Bulk modulus, density and mean nearest-neighbour distance of crystals that contain boron: calculated values

The table lists the bulk modulus, density and mean nearest-neighbour distance of 9 crystals that contain boron, which I calculated with SevenNet-l3i5 in SevenNet 0.13.0.

| crystal | structure | bulk modulus (GPa) | density (g/cm³) | mean nearest-neighbour distance (Å) |
|---|---|---|---|---|
| AlIn2B2P5 | Cm | 86 | 4.12 | 2.1144 |
| NdCoNi2B4 | Pm | 169 | 7.11 | 2.0201 |
| AlCu2B2 | Cmmm | 172 | 5.61 | 2.0087 |
| MnCrB8 | P2/m | 203 | 4.37 | 1.7883 |
| MnB2 | P6/mmm | 216 | 5.66 | 1.9031 |
| FeNi3B3 | Cc | 220 | 7.28 | 1.9826 |
| MnMoB8 | P2/m | 230 | 4.87 | 1.8080 |
| CoNi2RuB4 | Pm | 276 | 7.76 | 1.9655 |
| MnWMoB2 | Cmmm | 302 | 11.14 | 2.1557 |

As a tendency, I see a higher bulk modulus in the crystals whose density is higher. An exception to this tendency: NdCoNi2B4 has a density of 7.11 g/cm³, above the 4.87 g/cm³ of MnMoB8, but its bulk modulus (169 GPa) is lower than that of MnMoB8 (230 GPa). The bulk modulus ranges from 86 GPa for AlIn2B2P5 to 302 GPa for MnWMoB2.